# Table of density and volume per atom for elemental crystals

We computed the density and volume per atom of 9 elemental crystals with RPBE+D3(BJ) in VASP. The values are listed below.

```
crystal	density (g/cm³)	volume per atom (Å³)
Ge (diamond)	5.7	21.1
Si (diamond)	2.5	18.5
W (bcc)	21.6	14.1
Os (hcp)	24.3	13.0
Ir (fcc)	24.6	13.0
Co (P6_3/mmc)	10.1	9.7
Ni (hcp)	10.2	9.6
Ni (bcc)	10.2	9.6
C (P6_3/mmc)	3.6	5.5
```

In this table, the density and the volume per atom show no clear relation to each other. Density equals mean atomic mass over volume per atom. If these are given in u and Å³, the factor 1.6605 converts the ratio to g/cm³. The largest volume per atom in the table belongs to Ge, with 21.1 Å³, and the smallest volume per atom to C, with 5.5 Å³.